I've put the minimum optical phonon frequency and lattice parameter c of 8 crystals of the CdI2 type into the table below. The figures come from PBEsol calculations run in VASP.

| crystal | min. optical phonon at Γ (cm⁻¹) | c (Å) |
|---|---|---|
| SnTe2 | 105 | 5.7039 |
| CoCu2 | 105 | 6.2104 |
| Al2Re | 109 | 2.6687 |
| LiCu2 | 87 | 6.4041 |
| Ta2Mo | 123 | 2.8483 |
| AuPd2 | 70 | 6.8257 |
| NbW2 | 157 | 2.7571 |
| Al2Pt | 142 | 6.2155 |

- The table suggests that the minimum optical phonon frequency tends to be lower in crystals whose lattice parameter c is larger, at least as a rule.
- There are exceptions, such as Al2Pt compared with SnTe2. The lattice parameter c is larger for Al2Pt, at 6.2155 Å rather than 5.7039 Å, and yet the minimum optical phonon frequency is higher, at 142 cm⁻¹ rather than 105 cm⁻¹.
- The lattice parameter c hardly differs between CoCu2 (6.2104 Å) and Al2Pt (6.2155 Å), whereas the minimum optical phonon frequency does: 105 cm⁻¹ for CoCu2, 142 cm⁻¹ for Al2Pt.